## Point defects in crystals that contain molybdenum: change in volume per atom and distance to the site's neighbours

The 10 point defects in crystals that contain molybdenum in the following table are characterised by their change in volume per atom and distance to the site's neighbours, each value being the result of a calculation with rev-vdW-DF2 in Quantum ESPRESSO.

```
crystal     crystal structure                                                                defect  change in volume (%)  mean distance to neighbours (Å)
Mo4Te7S                  P3m1                                            Sb-doped, cell of 36 atoms                 3.048                             2.87
TaMoTe3S                 P3m1                                                              16.7% Bi                -0.453                             2.96
TiMoSe4                 P-6m2                                                              11.1% Nb                 0.006                             2.58
W2Mo2Te3S5               P3m1                                            As-doped, cell of 36 atoms                -0.912                             2.59
WMoTe4                  P-6m2  Bi-doped, −1.5% biaxial strain in the (0001) plane, cell of 24 atoms                 4.367                             3.05
ZrMoTe2Se2               P3m1                                                                25% Sb                 0.147                             3.05
WMoTe3Se                 P3m1                                            Bi-doped, cell of 24 atoms                -0.147                             2.88
TaMoTe2S2               P-6m2                                            Ga-doped, cell of 24 atoms                 2.318                             2.55
TaMo3Se4S4               P3m1                                                                25% As                -1.270                             2.61
Mo2TeSe2S                P3m1                                                                25% Br                 1.416                             2.71
```

Among these crystals the change in volume per atom is largest for Bi-doped WMoTe4, at 4.367 %, and smallest for TaMo3Se4S4 with 25% As, at -1.270 %. As far as this set of crystals is concerned, the distance to the site's neighbours gives no clear indication of the change in volume per atom.